**Minimum optical phonon frequency, elastic constant C11 and transverse speed of sound of crystals of space group P-43m**

Below you will find 19 crystals of space group P-43m with their minimum optical phonon frequency, elastic constant C11 and transverse speed of sound, all of them computed with r2SCAN in VASP.

| crystal | min. optical phonon at Γ (cm⁻¹) | C11 (GPa) | transverse speed of sound (km/s) |
|---|---|---|---|
| NbAg3S4 | 42.54 | 55.76 | 1.694 |
| In4SbP3 | 57.52 | 87.84 | 2.466 |
| Cu3AsSe4 | 69.69 | 91.00 | 2.036 |
| Cu3PSe4 | 49.89 | 91.91 | 2.197 |
| Al4Sb3P | 76.31 | 95.96 | 3.030 |
| Ga4SbAs3 | 75.51 | 107.86 | 2.841 |
| Si3As4 | 103.22 | 111.03 | 3.321 |
| Si5Sn3 | 74.50 | 116.96 | 3.389 |
| Al4AsP3 | 126.85 | 132.90 | 4.303 |
| Sn5C3 | 75.73 | 133.66 | 2.565 |
| Si7Sn | 106.09 | 148.66 | 4.466 |
| In4PN3 | 97.36 | 149.25 | 2.696 |
| Al4P3N | 165.07 | 167.05 | 4.962 |
| Ga4PN3 | 166.11 | 235.45 | 4.106 |
| Al4PN3 | 255.18 | 244.44 | 5.700 |
| Ge5C3 | 147.60 | 246.73 | 4.322 |
| B4P3N | 347.25 | 414.26 | 7.970 |
| InB3N4 | 278.16 | 466.73 | 5.308 |
| B4PN3 | 499.89 | 598.20 | 9.161 |

Crystals with a higher minimum optical phonon frequency mostly have a higher elastic constant C11 as well. Compare Al4Sb3P and Si5Sn3: the minimum optical phonon frequency is higher for Al4Sb3P (76.31 cm⁻¹, against 74.50 cm⁻¹), but the elastic constant C11 is lower (95.96 GPa, against 116.96 GPa). On average, the minimum optical phonon frequency is 375.10 cm⁻¹ for the 3 crystals that contain boron and 105.57 cm⁻¹ for the remaining ones.